# Table of formation energy and density for crystals of three elements

Calculations with LAK in VASP yield the formation energy and density for 12 crystals of three elements. These values make up the table.

```
crystal,formation energy (eV/atom),density (g/cm³)
TaCuN2 (R-3m),-0.778,8.8
LaTaO4 (Cmmm),-3.391,7.0
ZrTaN2 (P-6m2),-1.446,10.8
Hf3WO8 (C222),-3.312,8.5
Si2Ge3Sn (Cc),0.072,4.4
TiAlAu (half-Heusler),-0.418,7.9
ScIn2N3 (Immm),-0.639,7.0
ScBiO3 (R3m),-2.510,6.7
BaPd2P2 (P4/mmm),-0.853,6.2
WSiC2 (P3m1),0.193,8.4
BaTiSe3 (P3m1),-1.294,5.0
Ta2VSi6 (Fmmm),-0.260,7.6
```

No clear trend links the density to the formation energy here. Among these crystals, ZrTaN2 reaches the highest density. The crystal with the lowest density is Si2Ge3Sn.